## Calculated volume per atom and minimum direct gap for crystals of two elements

Values of volume per atom and minimum direct gap for 16 crystals of two elements. They were calculated in VASP 6.6.1 with PBE+D3(BJ).

```
crystal  structure  volume per atom (Å³)  minimum direct gap (eV)
TeI            P-1                37.533                    0.547
InP           R-3m                25.713                    0.629
SnO2        rutile                12.411                    0.788
CuCl        P4/nmm                18.190                    0.945
In2O3         R-3c                13.040                    1.126
Sb2S3         Pnma                23.402                    1.203
SiC       P6_3/mmc                15.832                    1.575
ZnS      NiAs type                16.152                    1.790
PtO2        P6_3mc                12.051                    1.905
NaS2         I-42d                21.422                    2.069
HfI4          P2/c                39.644                    2.079
BrF3        Cmc2_1                16.970                    2.279
GeS2          Fdd2                25.080                    2.387
LaBr3       P6_3/m                30.576                    3.165
SiO2        rutile                 7.903                    5.277
CaF2      fluorite                13.683                    7.487
```

No clear trend connects volume per atom with minimum direct gap for these crystals.